## Refractive indices at 589 nm with excitons for a set of crystals that contain silicon

This table gives refractive indices at 589 nm with excitons for 8 crystals that contain silicon. None of these values are measured. They come from HSE06+BSE calculations carried out in VASP. Structural relaxation was done beforehand with HSE06. Keep in mind that the mean atomic mass is taken from the formula and is not an outcome of the calculations.

| crystal | mean atomic mass (u) | refractive index at 589 nm, with excitons |
|---|---|---|
| GeSiC2 (P3m1) | 31.2 | 2.819 |
| Si3Sn3N8 (Pm) | 39.5 | 2.270 |
| HfZn2SiO6 (R3) | 43.3 | 2.018 |
| SiGeSn2O8 (I-4m2) | 38.8 | 1.996 |
| SiGe2SnO8 (Immm) | 35.0 | 1.950 |
| ZnSiO3 (R-3) | 28.3 | 1.877 |
| SiO2 (rutile) | 20.0 | 1.812 |
| ZnSiO3 (Amm2) | 28.3 | 1.709 |

Of all the crystals listed, GeSiC2 has the highest refractive index at 589 nm with excitons, at 2.819. The lowest value belongs to ZnSiO3 (Amm2), at 1.709. Crystals with a higher refractive index at 589 nm with excitons mostly have a higher mean atomic mass as well, though this is a tendency and not a strict rule. GeSiC2 and HfZn2SiO6 go against this trend. GeSiC2 has the higher refractive index at 589 nm with excitons of the two (2.819 against 2.018), yet its mean atomic mass (31.2 u) is lower than that of HfZn2SiO6 (43.3 u). Averaged over the 3 crystals that contain germanium, the refractive index at 589 nm with excitons is 2.255. For the remaining crystals the mean is 1.937.